# Values of shear modulus and bulk modulus in crystals of space group Im-3m

The table lists the shear modulus and bulk modulus of 9 crystals of space group Im-3m, calculated with r2SCAN in the unnamed code.

```
crystal	shear modulus (GPa)	bulk modulus (GPa)
Li4MgHg3	17.1	35.2
La4Mg3Zn	22.2	36.7
Y4InCu3	39.4	70.3
Y3ScCu4	37.2	78.6
Al3GaCo4	126.0	200.2
Al4NiRu3	123.5	210.6
Al4CoRu3	118.4	213.7
Al4RhRu3	117.3	219.6
W3MoO12	134.2	249.6
```

The bulk modulus is highest for W3MoO12, with 249.6 GPa, and lowest for Li4MgHg3, with 35.2 GPa. In most pairs of crystals, the one whose bulk modulus is higher also has the higher shear modulus. One departure from the trend concerns Al4RhRu3 and Al3GaCo4. The bulk modulus is 219.6 GPa for Al4RhRu3 and 200.2 GPa for Al3GaCo4, while the shear modulus is 117.3 GPa and 126.0 GPa respectively, so the shear modulus of Al4RhRu3 is lower. Of the entries, 4 contain aluminium. Their bulk modulus averages 211.0 GPa, against 94.1 GPa for the others.